### Point defects in crystals that contain gallium, calculated distance to the site's neighbours and change in volume per atom

SevenNet calculations with SevenNet-0 give the distance to the site's neighbours and change in volume per atom listed here for 12 point defects in crystals that contain gallium.

| crystal | crystal structure | defect | mean distance to neighbours (Å) | change in volume (%) |
|---|---|---|---|---|
| LiGaSe2 | I-42d | Ag-doped, cell of 32 atoms | 2.649 | 0.80 |
| Al4Ga2As5P | P3m1 | 12.5% Hg | 2.602 | 0.98 |
| Ga5As3P2 | R3m | Si-doped, cell of 40 atoms | 2.430 | −0.18 |
| AlGa4As5 | R3m | Si-doped, cell of 30 atoms | 2.428 | −0.42 |
| AlGaAsN | P3m1 | Cd-doped, −1% biaxial strain in the (0001) plane, cell of 36 atoms | 2.317 | 1.78 |
| AlGa4In3P8 | Pm | Ru-doped, cell of 32 atoms | 2.284 | −0.71 |
| AlGaIn2N4 | Pm | Pb-doped, cell of 32 atoms | 2.250 | 3.21 |
| Ga3InCd2O8 | R-3m | N-doped, cell of 28 atoms | 2.071 | 0.65 |
| GaAlN2 | P3m1 | 4.17% C | 1.956 | 0.40 |
| Al2GaN3 | Cm | Ti-doped, cell of 36 atoms | 1.944 | 0.75 |
| Al5GaN6 | P31m | 5.56% C | 1.943 | 0.74 |
| Al5Ga3N8 | P3m1 | 8.33% Si | 1.799 | −0.51 |

Ag-doped LiGaSe2 has the largest distance to the site's neighbours in the table, 2.649 Å, and Al5Ga3N8 with 8.33% Si the smallest, 1.799 Å. No clear trend links the change in volume per atom to the distance to the site's neighbours in these crystals. Averaged over the 6 crystals that contain nitrogen, the distance to the site's neighbours is 2.035 Å. The remaining crystals average 2.411 Å.